For 9 point defects in crystals that contain silicon I calculated the gap between filled and empty levels and maximum atomic spin moment with LDA, using GPAW, and collected the results in the table below. Before these calculations, the structures had been relaxed with a different method, PBEsol.

\begin{tabular}{lrrrr}
\hline
crystal & crystal structure & defect & gap between filled and empty levels (eV) & max. spin moment of an atom (μB) \\
\hline
Si9Ge & R3m & Ge vacancy, cell of 39 atoms & 0.000 & 0.0 \\
SiGeO4 & C2 & Al-doped, cell of 36 atoms & 0.000 & 0.1 \\
Si3N4 & P31c & Bi-doped, cell of 28 atoms & 0.164 & 0.2 \\
SiO2 & P3\_221 & 5.56\% N & 0.447 & 0.3 \\
Si2GeO6 & C2 & 16.7\% N & 0.354 & 0.3 \\
Si3GeO8 & P-4 & As-doped, cell of 24 atoms & 0.734 & 0.3 \\
SiGe5N8 & Pm & Ge vacancy (site 2 of 5), cell of 27 atoms & 0.000 & 0.4 \\
ZnSiO3 & R32 & Cu-doped, cell of 40 atoms & 0.000 & 0.6 \\
TiSiO4 & P321 & Ag-doped, cell of 36 atoms & 0.427 & 0.8 \\
\hline
\end{tabular}

If you take the 6 entries that contain oxygen, their gap between filled and empty levels averages 0.327 eV. For the others the average is 0.055 eV. Sorting by maximum atomic spin moment doesn't put the gap between filled and empty levels values in any recognisable order for this table.